Screening crystals that contain aluminium by density and mean nearest-neighbour distance

The table below lists the density and mean nearest-neighbour distance of 9 crystals that contain aluminium, calculated with r2SCAN+rVV10 in VASP 6.6.1. The mean atomic mass depends only on the formula, so it is not a result of the calculations.

| crystal | structure | density (g/cm³) | mean nearest-neighbour distance (Å) | mean atomic mass (u) |
|---|---|---|---|---|
| TaAl | CsCl type | 10.50 | 2.7743 | 104.0 |
| TaAlOs2 | Heusler | 16.53 | 2.6776 | 147.1 |
| AlMo3 | Pm-3n | 8.66 | 2.5438 | 78.7 |
| Al2B2PN3 | P-6m2 | 2.02 | 1.8454 | 18.6 |
| NaAlSi | P4/nmm | 2.13 | 2.7339 | 26.0 |
| Al3In2As4N | R3m | 4.68 | 2.3410 | 62.4 |
| AlAg | P4/mmm | 6.87 | 2.8383 | 67.4 |
| Al2AsP | P-4m2 | 3.08 | 2.4021 | 40.0 |
| AlBP2 | P-6m2 | 1.94 | 2.0941 | 24.9 |

Al2B2PN3 and AlAg mark the lower and upper limits of the mean nearest-neighbour distance, with 1.8454 Å and 2.8383 Å respectively. On the whole, the larger the mean nearest-neighbour distance, the higher the mean atomic mass. Compare AlAg and TaAlOs2. The mean nearest-neighbour distance of AlAg (2.8383 Å) is larger than that of TaAlOs2 (2.6776 Å), but the mean atomic mass of AlAg (67.4 u) is lower than that of TaAlOs2 (147.1 u). The tendency fails for NaAlSi and AlMo3 as well. Although NaAlSi is the one with the larger mean nearest-neighbour distance, at 2.7339 Å versus 2.5438 Å, its mean atomic mass of 26.0 u is lower than the 78.7 u of AlMo3.